This table covers 11 crystals of space group R3. For each one it gives the density and effective electron mass. We calculated these with PBEsol, using ABINIT.

| crystal | density (g/cm³) | electron mass (mₑ) |
|---|---|---|
| ScGa2InO6 | 6.0 | 0.31 |
| Li2HfTeO6 | 6.5 | 0.82 |
| ScAl3O6 | 4.0 | 2.38 |
| AlGa2InO6 | 6.2 | 0.25 |
| Al3GaO6 | 4.6 | 0.37 |
| ScAlGa2O6 | 5.2 | 0.37 |
| Y2AlGaO6 | 5.8 | 0.61 |
| AlGa3S6 | 4.0 | 0.11 |
| NaSn2BiO6 | 7.2 | 1.04 |
| YAlGaInO6 | 6.2 | 0.33 |
| LuYAl2O6 | 6.2 | 0.45 |

The mean density is 5.3 g/cm³ for the 8 crystals that contain aluminium. It is 6.6 g/cm³ for the other crystals. The effective electron mass does not tell us much about the density in this table. There is no clear pattern.